### Band gaps in crystals that contain selenium, calculated values

Values of band gaps for 8 crystals that contain selenium. They were calculated in VASP with r2SCAN+D3(BJ). The calculations use structures relaxed beforehand with HSE06. The mean atomic mass is not a calculated result. It follows from the formula.

| crystal | structure | band gap (eV) | mean atomic mass (u) |
|---|---|---|---|
| Zn3Be2Se4S | R3m | 2.590 | 56 |
| Mg2Zn3Se4S | R3m | 2.221 | 59 |
| CdAg2SiSe2S2 | C2 | 1.072 | 72 |
| Zn2AlAgSe4 | I-42m | 1.617 | 73 |
| Zn4AlGaAg2Se8 | Amm2 | 1.386 | 75 |
| Zn3Cd2Se4S | R3m | 1.305 | 77 |
| Zn2GaAgSe4 | I-42m | 1.212 | 78 |
| Zn3Hg2Se4S | R3m | 0.395 | 95 |

There is a tendency here. Crystals with a higher mean atomic mass usually have a smaller band gap. Zn4AlGaAg2Se8 goes against this: its mean atomic mass is higher than that of CdAg2SiSe2S2 (75 u against 72 u), yet its band gap is larger (1.386 eV against 1.072 eV).